Calculated ionisation energy, electron affinity and band gap of films with (0001) faces

What follows is a table of ionisation energy, electron affinity and band gap for 9 films with (0001) faces, computed with VASP at the LDA level. The geometries come from an earlier relaxation with PBEsol and were kept as they were for the present calculations.

```
crystal,crystal structure,film,ionisation energy (eV),electron affinity (eV),band gap (eV)
GeO2(0001),P3_221,7.6 Å,8.540,5.849,2.69
Al2O3(0001),R-3c,4.3 Å,5.886,2.519,3.37
Sn3N4(0001),P6_3/m,3.4 Å,6.378,5.202,1.18
Sc2O3(0001),R-3c,7.1 Å,8.673,3.950,4.72
Al2S3(0001),R-3c,10.9 Å,7.150,5.907,1.24
Rh2O3(0001),R-3c,9.2 Å,5.325,4.944,0.38
Si3N4(0001),P6_3/m,7.3 Å,6.057,4.192,1.87
LiNbO3(0001),R-3,4.7 Å,6.960,2.920,4.04
Ti3Zn2O8(0001),R-3m,14.1 Å,6.913,4.771,2.14
```

Of all entries, Al2S3(0001) has the largest electron affinity, at 5.907 eV, while Al2O3(0001) has the smallest electron affinity, at 2.519 eV. Across the table, crystals with a larger electron affinity tend to have a smaller band gap, although the trend is not strict. One departure from this trend is GeO2(0001): its electron affinity of 5.849 eV is larger than that of Rh2O3(0001) (4.944 eV), yet its band gap, 2.69 eV, is larger than the 0.38 eV of Rh2O3(0001).